Computed minimum direct gaps for crystals that contain arsenic

In the following table, 10 crystals that contain arsenic are compared by their minimum direct gaps, as calculated with HSE06 in VASP. For the relaxation of the structures, which was done first, PBE was used. The mean atomic mass is not a calculated result but follows directly from the chemical formula. From calculations alone, it cannot be told whether all of these crystals can be made, and a number of them exist only on paper.

| crystal | minimum direct gap (eV) | mean atomic mass (u) |
|---|---|---|
| Ga3AsP2 (I-4m2) | 2.00 | 57.67 |
| Rb3As5O9 (P31m) | 4.26 | 45.59 |
| SrAgAs (P6_3/mmc) | 0.28 | 90.14 |
| In4AsP3 (Amm2) | 0.87 | 78.39 |
| Al4SbAs3 (P-43m) | 1.41 | 56.81 |
| AlBSbAs (P3m1) | 1.54 | 58.62 |
| Al3SbAsP (Imm2) | 1.84 | 51.43 |
| Al3SbAsP (P3m1) | 1.30 | 51.43 |
| AlBSbAs (R3m) | 1.81 | 58.62 |
| GaAlAs2 (P3m1) | 1.39 | 61.64 |

There is a general tendency for the mean atomic mass to be lower when the minimum direct gap is larger. The tendency does not hold for AlBSbAs (R3m) and Al3SbAsP (P3m1): AlBSbAs (R3m) has the larger minimum direct gap of the two, 1.81 eV against 1.30 eV, but its mean atomic mass, 58.62 u, is higher than that of Al3SbAsP (P3m1), 51.43 u.